The table below lists the density and mean nearest-neighbour distance of 11 crystals of space group Pm, calculated at the SevenNet-l3i5 level with SevenNet. Mean atomic mass is included for reference. It is set by the formula and is not a calculated quantity.

```
crystal      density (g/cm³)  mean atomic mass (u)  mean nearest-neighbour distance (Å)
Si6GeC                 2.905                    32                               2.1577
Al2Ga3InP6             3.601                    47                               2.3933
ScAlGaInAs4            4.357                    70                               2.5390
Si2Ge11Sn3             4.938                    76                               2.4984
AlGa3O6                5.339                    33                               1.9316
Ti4Nb2C3N3             6.067                    38                               2.1604
Ga3In3Te5Se            6.237                   106                               2.9493
La3LuO6                7.070                    69                               2.2886
WSiC2                  8.404                    59                               1.9133
Nb2WCN2                9.748                    68                               2.0907
Co2CuAg2Ir7           17.068                   145                               2.5998
```

A higher mean atomic mass tends to go with a larger mean nearest-neighbour distance, although not in every case. This does not hold for every pair. WSiC2 has the higher mean atomic mass (59 u against 32 u for Si6GeC), yet its mean nearest-neighbour distance is smaller: 1.9133 Å against 2.1577 Å. For mean nearest-neighbour distance, the extremes are Ga3In3Te5Se at 2.9493 Å and WSiC2 at 1.9133 Å, the former being the largest and the latter the smallest in the table.